Using VASP 6.6.1 and SCAN+rVV10, the band gap, volume per atom and density were calculated for 12 crystals that contain indium, as listed in the table below. The column for the mean atomic mass is taken from the formula rather than from the calculations.

<table>
<tr><th>crystal</th><th>structure</th><th>mean atomic mass (u)</th><th>band gap (eV)</th><th>volume per atom (Å³)</th><th>density (g/cm³)</th></tr>
<tr><td>InBiSe3</td><td>R3m</td><td>112.1</td><td>0.9</td><td>27.155</td><td>6.9</td></tr>
<tr><td>In4BiAs3</td><td>P-43m</td><td>111.6</td><td>0.0</td><td>30.147</td><td>6.1</td></tr>
<tr><td>KIn3Sb2Te2</td><td>P-4m2</td><td>110.3</td><td>0.2</td><td>38.868</td><td>4.7</td></tr>
<tr><td>InSe</td><td>P-6m2</td><td>96.9</td><td>0.7</td><td>29.183</td><td>5.5</td></tr>
<tr><td>InAs</td><td>wurtzite</td><td>94.9</td><td>0.0</td><td>27.983</td><td>5.6</td></tr>
<tr><td>YInSeS</td><td>R3m</td><td>78.7</td><td>1.3</td><td>27.404</td><td>4.8</td></tr>
<tr><td>InS</td><td>Pnnm</td><td>73.4</td><td>1.6</td><td>24.066</td><td>5.1</td></tr>
<tr><td>In2S3</td><td>I4_1md</td><td>65.2</td><td>2.3</td><td>29.688</td><td>3.6</td></tr>
<tr><td>ScInN2</td><td>P-4m2</td><td>46.9</td><td>1.6</td><td>14.909</td><td>5.2</td></tr>
<tr><td>LiInO2</td><td>I4_1/amd</td><td>38.4</td><td>2.5</td><td>10.720</td><td>6.0</td></tr>
<tr><td>Sc3InN4</td><td>P-43m</td><td>38.2</td><td>2.6</td><td>14.652</td><td>4.3</td></tr>
<tr><td>AlGa2InO6</td><td>Cm</td><td>37.7</td><td>2.8</td><td>10.852</td><td>5.8</td></tr>
</table>

The band gap mostly falls as the mean atomic mass rises. InBiSe3 and InAs go against this: InBiSe3 has a mean atomic mass of 112.1 u and InAs one of 94.9 u, but the band gap is 0.9 eV for InBiSe3 and 0.0 eV for InAs, so that of InBiSe3 is larger.